The longitudinal speed of sound and density shown here were obtained from PBEsol calculations in the unnamed code for 15 crystals of space group Immm. The mean atomic mass in the table was not a result of the calculations but followed directly from the formula of each crystal.

| crystal | mean atomic mass (u) | longitudinal speed of sound (km/s) | density (g/cm³) |
|---|---|---|---|
| K5NaMnCl8 | 37.1 | 3.889 | 2.08 |
| AlMo3 | 78.7 | 6.523 | 8.65 |
| Mg2VO3 | 24.6 | 8.704 | 4.37 |
| Mn3Fe6Si2Ge | 52.4 | 6.645 | 8.14 |
| SrY2CoO5 | 44.9 | 6.260 | 5.83 |
| WSn3O8 | 55.7 | 5.989 | 7.54 |
| Sc2GaN3 | 33.6 | 8.554 | 5.25 |
| Pb3SeS2 | 127.4 | 3.542 | 7.95 |
| La2TaN3O | 73.8 | 6.161 | 8.41 |
| SiGe2SnO8 | 35.0 | 7.950 | 5.97 |
| Ti3CN2 | 30.6 | 10.283 | 5.36 |
| Hf3WO8 | 70.6 | 5.988 | 9.63 |
| Zr3CN2 | 52.3 | 8.238 | 7.17 |
| Mg3Te2Se | 67.8 | 4.632 | 4.71 |
| VNi2 | 56.1 | 6.602 | 8.48 |

Of all the crystals in the table, Ti3CN2 had the highest longitudinal speed of sound (10.283 km/s), and Pb3SeS2 had the lowest longitudinal speed of sound (3.542 km/s). When the crystals were compared, those with a higher longitudinal speed of sound mostly had a lower mean atomic mass. An exception to this was AlMo3: its longitudinal speed of sound (6.523 km/s) was higher than that of K5NaMnCl8 (3.889 km/s), but its mean atomic mass (78.7 u) was higher than that of K5NaMnCl8 (37.1 u).